The table below lists the lattice parameter c and density of states near the Fermi level of 9 crystals of space group C222. All values were calculated with r2SCAN in the unnamed code. It should be kept in mind that such calculations cannot tell whether every crystal listed here can actually be made. Some are known only from calculations.

| crystal | c (Å) | DOS within 0.2 eV of the Fermi level (states/eV per atom) |
|---|---|---|
| HfTa2Si6 | 6.636 | 0.20 |
| Ti2MoSi4Ge2 | 6.547 | 0.28 |
| Ti2NbSi4Ge2 | 6.634 | 0.29 |
| Ti2TaGe6 | 6.776 | 0.32 |
| TaW2Ge6 | 6.711 | 0.32 |
| Ti2VSi4Ge2 | 6.543 | 0.33 |
| Zr2Ni2PtRuSi4 | 5.404 | 0.45 |
| NbV2Si6 | 6.407 | 0.47 |
| Zr2Ni2IrRuSi4 | 5.371 | 0.48 |

The density of states near the Fermi level ranges from 0.20 states/eV per atom for HfTa2Si6 to 0.48 states/eV per atom for Zr2Ni2IrRuSi4. A larger lattice parameter c mostly goes with a lower density of states near the Fermi level in this table, but not in every case. Not all crystals follow the trend, as Ti2TaGe6 and Ti2MoSi4Ge2 show. The lattice parameter c is larger for Ti2TaGe6 (6.776 Å versus 6.547 Å), but the density of states near the Fermi level of Ti2TaGe6, 0.32 states/eV per atom, is higher than that of Ti2MoSi4Ge2, 0.28 states/eV per atom. A mean density of states near the Fermi level of 0.28 states/eV per atom is found for the 3 crystals that contain tantalum, and one of 0.38 states/eV per atom for all the others.